# Maximum gap near the Fermi level and maximum atomic spin moment of point defects in crystals that contain silicon, calculated values

Calculations with LDA in CP2K supply the maximum gap near the Fermi level and maximum atomic spin moment of the 12 point defects in crystals that contain silicon shown below. All structures used here were first relaxed with PBEsol.

| crystal | crystal structure | defect | max. gap near the Fermi level (eV) | max. spin moment of an atom (μB) |
|---|---|---|---|---|
| Si2GeSn3N8 | C2 | Sn vacancy (site 2 of 2), cell of 27 atoms | 0.53 | 0.82 |
| Si4SnC5 | Cm | Si vacancy (site 3 of 4), cell of 29 atoms | 0.59 | 0.58 |
| Si5SnC6 | P3m1 | Si vacancy (site 1 of 5), cell of 47 atoms | 0.77 | 0.00 |
| SiGeS4 | I-4 | P-doped, cell of 30 atoms | 1.15 | 0.75 |
| SnSiO4 | Cmmm | Sn vacancy, +1.5% biaxial strain in the (001) plane, cell of 23 atoms | 1.75 | 0.00 |
| Si3Ge3N8 | C2 | In-doped, cell of 28 atoms | 2.30 | 0.15 |
| Si3GeO8 | C2/m | 4.17% N | 2.74 | 0.85 |
| SiGeN2O | Cm | 8.33% S | 2.75 | 0.27 |
| Si2SnO6 | C2 | In-doped, cell of 36 atoms | 3.15 | 0.16 |
| Mg2SiSnO6 | R3 | Ga-doped, cell of 40 atoms | 3.30 | 0.08 |
| MgSiN2 | I-42d | Mg-on-Si antisite, cell of 32 atoms | 3.41 | 0.37 |
| ZrSiO4 | F-43m | B-doped, cell of 24 atoms | 4.51 | 0.22 |

The largest maximum gap near the Fermi level in the table belongs to B-doped ZrSiO4 (4.51 eV). The smallest is that of the Sn vacancy in Si2GeSn3N8 (0.53 eV). The maximum atomic spin moment and the maximum gap near the Fermi level do not appear to be related in any systematic way here. The 6 crystals that contain oxygen have a mean maximum gap near the Fermi level of 3.03 eV, while the remaining crystals have a mean of 1.46 eV.